# Fermi velocity and density of states near the Fermi level across elemental crystals

For 18 elemental crystals I calculated the Fermi velocity and density of states near the Fermi level with TPSS, using Quantum ESPRESSO, and collected the results below. The geometries used here were relaxed with PBEsol first.

```
crystal  structure  mean Fermi velocity (×10⁵ m/s)  DOS within 0.2 eV of the Fermi level (states/eV per atom)
Cd          I4/mmm                          14.654                                                        0.3
Hg          I4/mmm                          11.707                                                        0.2
Cu             fcc                          11.069                                                        0.3
K              bcc                           8.270                                                        0.7
K              fcc                           8.103                                                        0.8
Ir             fcc                           7.967                                                        0.9
K              hcp                           7.916                                                        0.7
Ru             hcp                           7.032                                                        0.8
Ir             hcp                           5.465                                                        1.2
Fe             bcc                           4.178                                                        0.9
Co             fcc                           4.084                                                        1.1
Pt             hcp                           3.996                                                        1.7
Fe             hcp                           3.745                                                        1.2
Ti             fcc                           3.589                                                        1.6
Ti             bcc                           3.126                                                        2.1
Ni             fcc                           2.951                                                        1.6
Ti             hcp                           2.924                                                        1.0
Ti          P6/mmm                           2.270                                                        0.9
```

The highest density of states near the Fermi level belongs to Ti (bcc) (2.1 states/eV per atom), the lowest to Hg (0.2 states/eV per atom). There is a rough inverse trend. A higher density of states near the Fermi level usually comes with a lower Fermi velocity. Pt and Ti (P6/mmm) go against this. Pt has the higher density of states near the Fermi level of the two (1.7 states/eV per atom against 0.9 states/eV per atom), yet its Fermi velocity is higher: 3.996 ×10⁵ m/s against 2.270 ×10⁵ m/s. Mean density of states near the Fermi level: 1.4 states/eV per atom for the 4 crystals that contain titanium, 0.9 states/eV per atom for all others.